Values of transverse speed of sound and minimum optical phonon frequency in crystals of space group Pm

The table lists the transverse speed of sound and minimum optical phonon frequency of 14 crystals of space group Pm, calculated with MACE-MPA-0+D3(BJ) in MACE 0.3.16.

| crystal | transverse speed of sound (km/s) | min. optical phonon at Γ (cm⁻¹) |
|---|---|---|
| ZnIn6SiN8 | 2.743 | 61 |
| Zn4Te3Se | 1.919 | 35 |
| Bi5Sb3Se12 | 1.395 | 15 |
| Mg2ZnCdO4 | 2.630 | 71 |
| Zr3HfO8 | 3.468 | 90 |
| LiScNbAlO6 | 3.706 | 70 |
| Ta3SbO10 | 3.360 | 15 |
| ZnGa6SiN8 | 4.149 | 100 |
| In3SbAs2 | 1.782 | 30 |
| Mg3Zn4CdO8 | 2.755 | 57 |
| Ga4Te2SeS | 2.000 | 53 |
| Al2Ga2Sb3P | 2.512 | 52 |
| ZnAl6SiN8 | 5.464 | 126 |
| Al4Ga2As3P3 | 3.262 | 68 |

In most pairs of crystals, the one whose transverse speed of sound is higher also has the higher minimum optical phonon frequency. One departure from the trend concerns Ta3SbO10 and Ga4Te2SeS. The transverse speed of sound is 3.360 km/s for Ta3SbO10 and 2.000 km/s for Ga4Te2SeS, while the minimum optical phonon frequency is 15 cm⁻¹ and 53 cm⁻¹ respectively, so the minimum optical phonon frequency of Ta3SbO10 is lower.